**Crystals of space group P3m1: calculated Debye temperature, longitudinal speed of sound, minimum optical phonon frequency and estimated Vickers hardness**

This table gives the Debye temperature, longitudinal speed of sound, minimum optical phonon frequency and estimated Vickers hardness of 15 crystals of space group P3m1, as obtained from r2SCAN calculations carried out in GPAW.

```
crystal,elastic Debye temperature (K),longitudinal speed of sound (km/s),min. optical phonon at Γ (cm⁻¹),estimated Vickers hardness (GPa)
Ga2InSb3,237.28,3.939,35.4,4.2
AlGaInSb3,250.05,4.172,37.1,4.4
GaInAs2,284.50,4.501,49.6,5.2
In2AsP,273.00,4.518,38.1,4.7
AlGaInAs3,319.00,4.948,49.3,5.8
AlGa2SbAs2,329.67,5.001,50.7,6.3
Al2SbAs,337.47,5.311,62.0,5.5
AlGa2SbP2,383.01,5.697,57.3,6.9
Al3Ga3As5P,388.61,5.735,42.1,7.1
AlGaInP3,406.64,6.113,63.2,6.8
Si3Sn,439.25,6.383,74.0,7.9
SiGe,473.39,6.565,61.5,9.4
Si5Sn,492.56,7.027,71.9,8.6
Si3Ge,545.62,7.532,93.1,9.8
Si5Ge,578.81,7.965,90.2,10.0
```

The highest Debye temperature in the table belongs to Si5Ge, with 578.81 K, and the lowest Debye temperature to Ga2InSb3, with 237.28 K. In most cases, a higher Debye temperature goes together with a higher longitudinal speed of sound. The trend does not hold for GaInAs2 and In2AsP. Although GaInAs2 has the higher Debye temperature of the two (284.50 K against 273.00 K), its longitudinal speed of sound is lower than that of In2AsP (4.501 km/s against 4.518 km/s).